Crystals of two elements: mean nearest-neighbour distance and Fermi velocity

This table covers 8 crystals of two elements. Their mean nearest-neighbour distance and Fermi velocity were calculated with PBE+D4 using CP2K 2026.2.

```
crystal     structure  mean nearest-neighbour distance (Å)  mean Fermi velocity (×10⁵ m/s)
MgAl3            Cmmm                                2.894                          10.261
Li2Zn             R3m                                2.804                           8.765
AlAg             C2/m                                2.750                           9.364
Ga2Au    antifluorite                                2.642                          11.113
GaS         NiAs type                                2.615                           7.396
GaP         NiAs type                                2.558                           7.596
CuS          P4_2/mmc                                2.287                           6.275
MgB2           P6/mmm                                2.005                           8.370
```

The mean nearest-neighbour distance and the Fermi velocity mostly rise together in this table. Against the trend, Li2Zn combines a larger mean nearest-neighbour distance than Ga2Au (2.804 Å versus 2.642 Å) with a lower Fermi velocity (8.765 ×10⁵ m/s versus 11.113 ×10⁵ m/s). Close in mean nearest-neighbour distance at 2.642 Å and 2.615 Å, Ga2Au and GaS stand well apart in Fermi velocity, at 11.113 ×10⁵ m/s and 7.396 ×10⁵ m/s. The Fermi velocity ranges from 6.275 ×10⁵ m/s for CuS to 11.113 ×10⁵ m/s for Ga2Au.